### Maximum zone-centre phonon frequency without LO shift, elastic constant C13, density and elastic constant C33, calculated for crystals that contain nitrogen

This brief covers 8 crystals that contain nitrogen. Their maximum zone-centre phonon frequency without LO shift, elastic constant C13, density and elastic constant C33 were calculated with SevenNet-l3i5, run in SevenNet.

<table>
<tr><th>crystal</th><th>structure</th><th>max. phonon at Γ, no LO shift (cm⁻¹)</th><th>C13 (GPa)</th><th>density (g/cm³)</th><th>C33 (GPa)</th></tr>
<tr><td>Sc2AlN3</td><td>R3</td><td>661.2</td><td>120</td><td>3.47</td><td>159</td></tr>
<tr><td>MnAg2N2</td><td>P-3m1</td><td>536.1</td><td>54</td><td>8.19</td><td>173</td></tr>
<tr><td>CrMoCN</td><td>P3m1</td><td>855.8</td><td>378</td><td>7.45</td><td>928</td></tr>
<tr><td>HfGeN2</td><td>R-3m</td><td>506.7</td><td>129</td><td>8.82</td><td>177</td></tr>
<tr><td>Ta3Mo3C2N</td><td>P3</td><td>522.4</td><td>203</td><td>12.16</td><td>344</td></tr>
<tr><td>Al2In4As3N3</td><td>P3m1</td><td>508.1</td><td>63</td><td>5.37</td><td>151</td></tr>
<tr><td>YSc2InN4</td><td>I4/mmm</td><td>538.4</td><td>122</td><td>5.65</td><td>311</td></tr>
<tr><td>Hf4CrN5</td><td>I4/m</td><td>456.0</td><td>166</td><td>12.16</td><td>451</td></tr>
</table>

CrMoCN has the highest elastic constant C13 (378 GPa), while MnAg2N2 has the lowest elastic constant C13 (54 GPa). As a tendency, a higher elastic constant C33 goes with a higher elastic constant C13. MnAg2N2 and Sc2AlN3 run against this: MnAg2N2 has the higher elastic constant C33 (173 GPa against 159 GPa), yet its elastic constant C13 is lower, 54 GPa against 120 GPa. Some of these crystals exist only on paper, and calculations like these do not show which of them can be made.